Crystals that contain manganese: net spin moment per atom and mean nearest-neighbour distance

For 19 crystals that contain manganese, the table gives the net spin moment per atom and mean nearest-neighbour distance obtained from PBE calculations in VASP 6.6.1.

```
crystal,structure,net moment per atom (μB),mean nearest-neighbour distance (Å)
MnFeNi,Cm,0.00,2.4496
Mn2Fe3CoNi4,P4mm,1.28,2.4766
MnBO3,R-3c,0.80,1.5206
CaLi3MnP3,R-3,0.00,2.3973
EuMnSb2,I4/mmm,2.62,2.9663
Ba2MnS3,P-6,0.83,2.5798
Sc3Mn3Sn2,P-6m2,1.05,2.9411
La2MnCoO6,R-3,0.60,2.0395
MnGaCo2,Heusler,1.03,2.4750
Mn6CuPt5,Pmmm,2.12,2.6844
MnCdTe2,P-4m2,0.00,2.7564
Na5MnSO2,P4/mmm,0.44,2.2460
MnIn2Ni4Re,P4/mmm,0.59,2.6160
Li3Mn,P4/mmm,0.00,2.7758
Mn3CoN,R3m,0.96,1.7943
MnAlO3,P-1,0.00,1.8739
Mn2CoCuGeSn,P3m1,1.15,2.5332
MnCu2GeS4,Pmn2_1,0.62,2.2969
MnGeSb2TeSe4,Cm,0.55,2.6488
```

Between the mean nearest-neighbour distance and the net spin moment per atom, no clear relation can be seen in these results. Although the mean nearest-neighbour distance of MnFeNi (2.4496 Å) is close to that of Mn2Fe3CoNi4 (2.4766 Å), the net spin moments per atom are clearly apart, 0.00 μB and 1.28 μB.